Values of minimum direct gap, volume per atom and effective electron mass are given for 8 crystals of space group Cmmm. They were obtained from vdW-DF-cx calculations run in SIESTA.

```
crystal    minimum direct gap (eV)  volume per atom (Å³)  electron mass (mₑ)
LiLa4CuO8                     0.72                12.962                2.61
KAl2TlCl8                     3.72                25.512                0.59
LiLa4AgO8                     1.00                13.671                2.27
ScAlIn2N4                     0.92                11.505                0.14
SiGeO4                        2.46                 8.845                0.32
YSc6InN8                      0.39                11.899                0.25
KAl2TlF8                      5.97                13.565                0.73
KAl2TlH8                      2.58                11.809                0.34
```

Crystals with a larger effective electron mass tend to have a larger volume per atom. An exception is LiLa4CuO8: its effective electron mass is larger than that of KAl2TlCl8 (2.61 mₑ against 0.59 mₑ), yet its volume per atom is smaller (12.962 Å³ against 25.512 Å³). Of the crystals listed, KAl2TlCl8 has the largest volume per atom (25.512 Å³) and SiGeO4 the smallest (8.845 Å³).